For each of 13 point defects in crystals that contain hafnium, the change in volume per atom, distance to the site's neighbours and density of states near the Fermi level given in the table were obtained from PBEsol calculations carried out with Quantum ESPRESSO 7.5.

```
crystal    crystal structure                                                            defect  change in volume (%)  mean distance to neighbours (Å)  DOS within 0.4 eV of the Fermi level (states/eV per atom)
Hf3Al2WC2               P3m1                                                            25% Si                   4.4                             2.60                                                      0.408
ZrHf2TiN4               Pmmm                                        Cl-doped, cell of 32 atoms                   3.2                             2.47                                                      0.348
HfTiSi4                 Amm2                                                            25% Ga                   2.3                             2.67                                                      0.292
Hf4Al3                P6/mmm                     25% Y, +3% biaxial strain in the (0001) plane                   2.2                             2.70                                                      0.658
HfNb2CN2               P-3m1                                                            25% Zr                   2.2                             2.30                                                      0.325
HfC                   I4/mmm  S-doped, +1% biaxial strain in the (001) plane, cell of 32 atoms                   1.1                             2.45                                                      0.172
HfReSi                 P-62m                                                          16.7% Ga                   0.7                             2.70                                                      0.410
HfTi3Si4                  Pm                                                          16.7% Nb                   0.4                             2.64                                                      0.394
Hf2Ti3N5                C2/m                                                            25% Zr                   0.3                             2.22                                                      0.375
Hf3TiC4                 Pmmm                                         W-doped, cell of 32 atoms                  -0.2                             2.22                                                      0.197
HfZn2            cubic Laves                                                          6.25% Cu                  -0.6                             2.52                                                      0.922
Hf4NbC5               I4/mmm                                                             20% O                  -0.8                             2.32                                                      0.249
Hf2Al4C5                R-3m                                         N-doped, cell of 33 atoms                  -0.9                             2.05                                                      0.089
```

The highest density of states near the Fermi level in the table belongs to HfZn2 with 6.25% Cu, with 0.922 states/eV per atom. At the other end of the range lies N-doped Hf2Al4C5, with 0.089 states/eV per atom. On the whole, a larger distance to the site's neighbours is accompanied by a higher density of states near the Fermi level. S-doped HfC and Hf2Ti3N5 with 25% Zr go against this tendency. S-doped HfC has the larger distance to the site's neighbours of the two (2.45 Å against 2.22 Å). Yet its density of states near the Fermi level is lower: 0.172 states/eV per atom against 0.375 states/eV per atom. Averaged over the 6 crystals that contain carbon, the density of states near the Fermi level is 0.240 states/eV per atom. The remaining crystals average 0.486 states/eV per atom.